Computed band gap and effective hole mass of crystals of four elements

For 11 crystals of four elements, the band gap and effective hole mass given here were computed at the WC level using SIESTA.

```
crystal	band gap (eV)	hole mass (mₑ)
Ca6SbAsN2 (Fm-3m)	0.51	0.2
Al2CuAuSe4 (I-4)	0.65	0.3
Ba3Ti2PbO9 (Cmmm)	1.10	1.3
Cs2AgSbCl6 (Fm-3m)	1.11	0.3
Ba2TiPbO6 (Fm-3m)	1.24	1.2
KMg4AsO3 (P-6m2)	1.36	0.8
MgZnCdS3 (P3m1)	1.79	0.4
AlGaIn2O6 (R3)	1.92	1.6
BaCaTi2O6 (Amm2)	1.99	1.3
HfPbO2F2 (R3m)	3.28	3.1
TaNbAl2O8 (Cm)	3.54	2.7
```

The band gap is largest for TaNbAl2O8 and smallest for Ca6SbAsN2, with values of 3.54 eV and 0.51 eV respectively. Crystals with a larger effective hole mass tend to have a larger band gap as well, although the trend is not without exceptions. Ba3Ti2PbO9 and MgZnCdS3 run counter to this tendency. Ba3Ti2PbO9 has the larger effective hole mass of the two, 1.3 mₑ against 0.4 mₑ, but a smaller band gap, 1.10 eV against 1.79 eV. Of the crystals in the table, 7 contain oxygen. Their mean band gap is 2.06 eV, while that of the rest is 1.02 eV.